# Computed volume per atom and lattice thermal conductivity at 300 K across crystals of two elements

Below you'll find volume per atom and lattice thermal conductivity at 300 K of 15 crystals of two elements, as calculated with PET-OMat-S in UPET 0.3.1. Mean atomic masses are taken from the formulas rather than calculated.

| crystal | structure | mean atomic mass (u) | volume per atom (Å³) | lattice thermal conductivity at 300 K (W/(m K)) |
|---|---|---|---|---|
| InBi | zinc blende | 161.90 | 40.4 | 5 |
| CdTe | zinc blende | 120.00 | 36.4 | 6 |
| La2Se3 | P-3m1 | 102.95 | 30.5 | 1 |
| CdSe | zinc blende | 95.69 | 29.9 | 10 |
| SnS | Pnma | 75.38 | 25.7 | 2 |
| La2S3 | P-3m1 | 74.80 | 26.9 | 2 |
| La2O3 | P-3m1 | 65.16 | 16.6 | 3 |
| SiGe3 | P-3m1 | 61.49 | 22.9 | 35 |
| LaCl3 | P6_3/m | 61.31 | 27.3 | 2 |
| ZnS | wurtzite | 48.72 | 20.2 | 32 |
| GaN | P4_2/mnm | 41.87 | 12.3 | 126 |
| GeO2 | rutile | 34.88 | 9.8 | 33 |
| NaF | rock salt | 20.99 | 12.9 | 11 |
| B6As | R-3m | 19.97 | 9.3 | 109 |
| Si3C5 | P-43m | 18.04 | 9.3 | 200 |

Crystals with a larger volume per atom mostly have a lower lattice thermal conductivity at 300 K, though not in every case. Compare CdTe with SnS: CdTe has the larger volume per atom, 36.4 Å³ against 25.7 Å³, while its lattice thermal conductivity at 300 K of 6 W/(m K) is higher than the 2 W/(m K) of SnS. There is also a mismatch between InBi and La2S3. With 40.4 Å³, InBi has a larger volume per atom than La2S3 at 26.9 Å³, and still the lattice thermal conductivity at 300 K of InBi, 5 W/(m K), is higher than the 2 W/(m K) found for La2S3. Going down the group in La2O3 3 W/(m K), La2S3 2 W/(m K), La2Se3 1 W/(m K), the lattice thermal conductivity at 300 K falls at every step.